A table of computed volume per atom, maximum atomic spin moment and formation energy for crystals of space group C222

The table lists 13 crystals of space group C222 with their volume per atom, maximum atomic spin moment and formation energy. We calculated these values with PBE, using VASP. The mean atomic mass is not a computed result. It follows directly from the chemical formula.

```
crystal      volume per atom (Å³)  mean atomic mass (u)  max. spin moment of an atom (μB)  formation energy (eV/atom)
Rb2Mn3GeAs4                  24.8                 70.81                               3.6                      -0.290
Cs2Zn3CrP4                   24.5                 63.79                               1.9                      -0.383
Cs2Mn3GeP4                   23.5                 62.72                               3.3                      -0.367
CrSnPb                       23.0                125.97                               3.2                       0.270
La2Mn3Ag9                    20.1                100.96                               4.1                      -0.026
Ca2MnZn2Ga9                  18.9                 63.81                               3.3                      -0.181
Hf2CoPt3Si4                  15.4                111.35                               0.7                      -0.741
Hf2CoPd3Si4                  15.3                 84.75                               0.7                      -0.686
Y3Mn13B2                     13.7                 55.70                               2.3                      -0.042
Hf2CoNi3Si4                  13.6                 70.43                               0.6                      -0.751
MgZn8CuO10                   12.3                 38.54                               0.6                      -1.428
TaNbCr2O8                    12.2                 42.15                               2.8                      -2.409
Ti2NbVO8                     12.0                 30.63                               1.6                      -2.784
```

The volume per atom reaches its maximum of 24.8 Å³ for Rb2Mn3GeAs4. Its minimum, 12.0 Å³, belongs to Ti2NbVO8. A larger volume per atom usually goes with a higher formation energy in this set.

The trend does not hold for Cs2Zn3CrP4 and Y3Mn13B2. Cs2Zn3CrP4 has a volume per atom of 24.5 Å³, which is larger than the 13.7 Å³ of Y3Mn13B2. Its formation energy of -0.383 eV/atom is still lower than the -0.042 eV/atom of Y3Mn13B2. The volume per atom increases monotonically in Hf2CoNi3Si4 13.6 Å³, Hf2CoPd3Si4 15.3 Å³, Hf2CoPt3Si4 15.4 Å³, where one element goes down its group.